## The density and volume per atom of crystals that contain silicon

For 9 crystals that contain silicon we have calculated the density and volume per atom with LDA, using VASP 6.6.1, and the results are collected in the following table. The mean atomic mass in the table is not a result of the calculations but follows directly from the formula.

```
crystal,structure,mean atomic mass (u),density (g/cm³),volume per atom (Å³)
TaSi2,Fddd,79.0,9.23,14.2
ZrPtSi2,Pmma,85.6,8.96,15.9
Ni3PdSiGe3,Pm,66.1,8.31,13.2
ZrHf2SiO8,Amm2,50.4,8.15,10.3
Li4HgRh2Si,R3m,57.8,7.36,13.0
NiPdSi4,P4/mmm,46.2,5.39,14.3
NbSiC2,P3m1,36.3,5.00,12.0
Si5Sn,P2_1/m,43.2,3.28,21.9
TiSi2O6,C222,22.2,2.39,15.5
```

- Of the crystals in the table, Si5Sn has the largest volume per atom, 21.9 Å³, and ZrHf2SiO8 the smallest, 10.3 Å³.
- The density does not appear to follow the volume per atom in any clear way across this table.
- Dividing the mean atomic mass by the volume per atom gives the density. In units of u and Å³ this ratio must be multiplied by 1.6605 to express the density in g/cm³.
- With 14.2 Å³ and 14.3 Å³, TaSi2 and NiPdSi4 hardly differ in volume per atom, and yet the density of TaSi2, 9.23 g/cm³, is clearly distinct from that of NiPdSi4, 5.39 g/cm³.